The table lists the shear modulus, volume per atom and formation energy of 12 crystals that contain arsenic, as calculated with MACE-MPA-0 in MACE.

| crystal | shear modulus (GPa) | volume per atom (Å³) | formation energy (eV/atom) |
|---|---|---|---|
| Fe3Co3AsP2 (Pm) | 84 | 11.257 | -0.399 |
| Mn3Co3AsP2 (P-62m) | 70 | 11.951 | -0.504 |
| ZrCoAs (half-Heusler) | 86 | 16.602 | -0.820 |
| Al4Ga4As5N3 (Pm) | 31 | 18.111 | -0.374 |
| La4Zn8AsP3C4 (I4mm) | 32 | 18.469 | -0.254 |
| Al2In3As3N2 (Cm) | 27 | 20.152 | -0.296 |
| Ga3InAs4 (Pm-3m) | 32 | 20.270 | -0.022 |
| Al3Ga2AsP4 (R3m) | 42 | 21.250 | -0.528 |
| BaCoPdAs2 (I-4m2) | 24 | 21.752 | -0.621 |
| AlGaInAs3 (Imm2) | 27 | 25.474 | -0.343 |
| Al2In3BiAs4 (R3m) | 16 | 28.617 | -0.192 |
| AlGaInSb2As (C2) | 24 | 29.618 | -0.191 |

Among the crystals listed, ZrCoAs has the highest shear modulus, at 86 GPa, and Al2In3BiAs4 the lowest, at 16 GPa. In most cases, the shear modulus is lower where the volume per atom is larger.

One departure is seen for Al3Ga2AsP4, whose volume per atom of 21.250 Å³ is larger than the 18.111 Å³ of Al4Ga4As5N3, while its shear modulus of 42 GPa is higher than the 31 GPa of Al4Ga4As5N3. The 4 crystals that contain cobalt have a mean shear modulus of 66 GPa, against 29 GPa for the remaining ones.